Computed values for crystals of space group R-3m: minimum direct gaps

The table below lists the calculated minimum direct gaps of 14 crystals of space group R-3m, obtained with LDA in GPAW. The structures used here come from a prior relaxation with PBE. The mean atomic mass in the table requires no calculation, since it follows from the formula.

| crystal | mean atomic mass (u) | minimum direct gap (eV) |
|---|---|---|
| KNaCl2 | 33.25 | 4.540 |
| NaInF4 | 35.63 | 3.953 |
| RbLaCl4 | 61.03 | 3.950 |
| CsLaCl4 | 68.94 | 3.930 |
| KLaCl4 | 53.30 | 3.927 |
| KYS2 | 48.03 | 2.868 |
| ScGaN2 | 35.67 | 2.636 |
| ScAlN2 | 24.99 | 2.461 |
| ScInN2 | 46.95 | 2.293 |
| InAlN2 | 42.45 | 1.960 |
| KBiS2 | 78.05 | 1.594 |
| Hf5SnN8 | 80.23 | 1.480 |
| Ge5SnN8 | 42.42 | 1.000 |
| Ca2PF | 32.53 | 0.912 |

Within this table, the minimum direct gap and the mean atomic mass show no clear relation to each other. On average, the minimum direct gap comes to 4.087 eV for the 4 crystals that contain chlorine and to 2.116 eV for the others. Compare NaInF4 (minimum direct gap 3.953 eV, mean atomic mass 35.63 u) with CsLaCl4 (minimum direct gap 3.930 eV, mean atomic mass 68.94 u): nearly equal in minimum direct gap, yet clearly apart in mean atomic mass.